# Crystals of space group Fmm2: bulk modulus and formation energy

The bulk modulus and formation energy in the following table were computed in VASP 6.6.1 with PBEsol, for 8 crystals of space group Fmm2.

```
crystal        bulk modulus (GPa)  formation energy (eV/atom)
GaIn3Sb2P2                     55                     -0.1099
In2AuSn2                       56                     -0.0542
Al2GaInSb2As2                  58                     -0.1908
Ga3InSb2P2                     61                     -0.1577
Si3Pb                          61                      0.3530
Si2GeSn                        64                      0.1738
Zn2Cd2SeS3                     66                     -0.6720
AlCu2Sn3                       81                      0.0043
```

I don't see a clear connection between the bulk modulus and the formation energy in these results. The formation energy ranges from -0.6720 eV/atom for Zn2Cd2SeS3 to 0.3530 eV/atom for Si3Pb.